Lattice parameter a and estimated Vickers hardness of crystals of space group P31m that contain carbon

The table lists the lattice parameter a and estimated Vickers hardness of 7 crystals of space group P31m that contain carbon, calculated with PBEsol in VASP 6.6.1.

```json
[
  {"crystal": "Al2InSi3C3N3", "a (Å)": 5.449, "estimated Vickers hardness (GPa)": 19.37},
  {"crystal": "Ge5SnC6", "a (Å)": 5.670, "estimated Vickers hardness (GPa)": 20.98},
  {"crystal": "AlIn2Si3C3N3", "a (Å)": 5.541, "estimated Vickers hardness (GPa)": 17.08},
  {"crystal": "SiSn5C6", "a (Å)": 6.012, "estimated Vickers hardness (GPa)": 15.14},
  {"crystal": "SiGe5C6", "a (Å)": 5.502, "estimated Vickers hardness (GPa)": 24.00},
  {"crystal": "Si5SnC6", "a (Å)": 5.462, "estimated Vickers hardness (GPa)": 24.44},
  {"crystal": "GeSn5C6", "a (Å)": 6.058, "estimated Vickers hardness (GPa)": 14.72}
]
```

GeSn5C6 has the largest lattice parameter a in the table, 6.058 Å, and Al2InSi3C3N3 the smallest, 5.449 Å. In most cases, a crystal with a larger lattice parameter a has a lower estimated Vickers hardness.

The tendency does not hold for SiGe5C6 and Al2InSi3C3N3: SiGe5C6 has the larger lattice parameter a, 5.502 Å against 5.449 Å, but a higher estimated Vickers hardness, 24.00 GPa against 19.37 GPa. A mean lattice parameter a of 5.800 Å is found for the 4 crystals that contain tin, and one of 5.497 Å for the others.